Each row of the table is one of 12 crystals of space group I-42m that contain tellurium. The lattice parameter a and density are given for each. The calculations used PBE and were run in CP2K 2026.2.

| crystal | a (Å) | density (g/cm³) |
|---|---|---|
| Li3SbTe4 | 6.4723 | 4.19 |
| CdCu2PbTe4 | 6.3889 | 6.10 |
| ZnCu2SiTe4 | 6.0779 | 5.43 |
| Li3BiTe4 | 6.5074 | 4.65 |
| Cu2HgSiTe4 | 6.2609 | 6.10 |
| Li3PTe4 | 6.4262 | 3.94 |
| CdCu2SiTe4 | 6.2438 | 5.50 |
| Mg4TeSe2S | 6.1046 | 3.05 |
| Zn4TeSeS2 | 5.7261 | 4.72 |
| TiCdCu2Te4 | 6.2347 | 5.53 |
| Li3AsTe4 | 6.4552 | 4.11 |
| CdCu2SnTe4 | 6.3443 | 5.69 |

Which crystal has the largest lattice parameter a? It is Li3BiTe4, at 6.5074 Å. The smallest belongs to Zn4TeSeS2, at 5.7261 Å. Look at the lattice parameter a and density columns side by side. No clear trend appears in this set. A similar lattice parameter a does not mean a similar density. ZnCu2SiTe4 and Mg4TeSe2S show this. The lattice parameter a is 6.0779 Å against 6.1046 Å, but the density is 5.43 g/cm³ against 3.05 g/cm³. PBE usually gives volumes slightly larger than measured. Densities therefore come out slightly too low.